Listed below are the maximum zone-centre phonon frequency without LO shift and lattice parameter a of 13 crystals of space group Pmm2. None of the values is taken from experiment: each was calculated with WC, with SIESTA 5.4.2 used for the runs.

| crystal | max. phonon at Γ, no LO shift (cm⁻¹) | a (Å) |
|---|---|---|
| TaNb2VN4 | 655.88 | 2.899 |
| SiGe2C | 760.67 | 3.201 |
| Ge4TeSe2S | 227.24 | 3.981 |
| GaIn3As3N | 393.32 | 4.025 |
| Zn4TeSe2S | 307.01 | 4.051 |
| GaInAsP | 320.61 | 4.081 |
| GaIn3As3P | 314.60 | 4.200 |
| GaInSbP | 302.66 | 4.221 |
| Sn4TeSe2S | 176.14 | 4.253 |
| GaInSbAs | 226.40 | 4.317 |
| Pb4TeSe2S | 174.44 | 4.361 |
| CaMgAsI | 342.63 | 4.494 |
| GaIn3Sb4 | 204.24 | 4.564 |

The highest maximum zone-centre phonon frequency without LO shift in the table is found for SiGe2C, at 760.67 cm⁻¹, and the lowest maximum zone-centre phonon frequency without LO shift for Pb4TeSe2S, at 174.44 cm⁻¹. If the crystals are compared pairwise, the one with the higher maximum zone-centre phonon frequency without LO shift mostly has the smaller lattice parameter a. The trend does not hold for CaMgAsI and Ge4TeSe2S: although CaMgAsI has the higher maximum zone-centre phonon frequency without LO shift of the two (342.63 cm⁻¹ against 227.24 cm⁻¹), its lattice parameter a of 4.494 Å is larger than the 3.981 Å of Ge4TeSe2S. The series Ge4TeSe2S 227.24 cm⁻¹, Sn4TeSe2S 176.14 cm⁻¹, Pb4TeSe2S 174.44 cm⁻¹ may be considered. A single element is replaced by the next one down its group each time, and the maximum zone-centre phonon frequency without LO shift is found to decrease at every step. The 4 crystals that contain selenium have a mean maximum zone-centre phonon frequency without LO shift of 221.21 cm⁻¹, whereas the mean for the others is 391.22 cm⁻¹.